Here we consider 13 point defects in crystals that contain indium and report their change in volume per atom, distance to the site's neighbours and maximum gap near the Fermi level, which were calculated at the PBEsol level with VASP 6.6.1.

| crystal | crystal structure | defect | change in volume (%) | mean distance to neighbours (Å) | max. gap near the Fermi level (eV) |
|---|---|---|---|---|---|
| YSc2InN4 | P2/m | 6.25% O | −0.2 | 2.36 | 0.86 |
| AlInP2 | P-4m2 | 10% Sn | 0.0 | 2.54 | 1.40 |
| NbInO4 | P2/c | W-doped, cell of 24 atoms | 0.3 | 1.96 | 3.02 |
| AlInAsP | R3m | 12.5% Sn | 0.5 | 2.63 | 0.55 |
| ScIn3N4 | Pm | 25% C | 2.1 | 2.20 | 0.34 |
| ScGa2InO6 | R3 | 16.7% N | 1.9 | 2.12 | 1.65 |
| Ga2InP3 | Imm2 | 6.67% Si, −1% biaxial strain in the (001) plane | 0.6 | 2.44 | 1.08 |
| GaInP2 | Cm | 25% Sn | 1.1 | 2.57 | 0.50 |
| Ga2InN3 | P6_3mc | 5.56% C | 0.5 | 1.98 | 0.50 |
| ZnIn2S4 | I4_1/amd | Al-doped, cell of 28 atoms | 0.3 | 2.30 | 1.15 |
| InAlN2 | P3m1 | S-doped, cell of 36 atoms | 3.6 | 2.33 | 0.26 |
| Sc3InN4 | R-3m | Pb-doped, cell of 32 atoms | 0.8 | 2.32 | 0.39 |
| GaInO3 | P6_3/mmc | 5.56% F | 2.1 | 2.28 | 1.27 |

Within this table, the maximum gap near the Fermi level and the distance to the site's neighbours show no clear relation to each other. In terms of distance to the site's neighbours, the table spans from W-doped NbInO4, at 1.96 Å, up to AlInAsP with 12.5% Sn, at 2.63 Å. For the 4 entries that contain phosphorus, the mean distance to the site's neighbours comes to 2.54 Å. The other entries average 2.21 Å.